### Calculated density of states at the Fermi level and formation energy for crystals of space group P-62m that contain silicon

Below you'll find density of states at the Fermi level and formation energy for 8 crystals of space group P-62m that contain silicon. These are calculated values. I used VASP 6.6.1 with PBE.

| crystal | DOS at the Fermi level (states/eV per atom) | formation energy (eV/atom) |
|---|---|---|
| RuMoSi | 1.2 | −0.3393 |
| RuWSi | 1.1 | −0.2268 |
| VRuSi | 1.0 | −0.4746 |
| Ti3Co3SiGe2 | 0.9 | −0.6702 |
| Ti3W3SiGe2 | 0.9 | −0.3844 |
| Ti3Ni3SiGe2 | 0.6 | −0.7079 |
| Ti6Si2B | 0.6 | −0.6590 |
| Ni6Si2B | 0.5 | −0.4819 |

For formation energy, RuWSi is at the top with −0.2268 eV/atom. Ti3Ni3SiGe2 is at the bottom with −0.7079 eV/atom. Crystals with a higher density of states at the Fermi level mostly have a higher formation energy as well. It's a tendency, not a rule. Ti3Co3SiGe2 and Ni6Si2B go against this. Ti3Co3SiGe2 has the higher density of states at the Fermi level of the two (0.9 states/eV per atom against 0.5 states/eV per atom), but its formation energy is lower: −0.6702 eV/atom against −0.4819 eV/atom.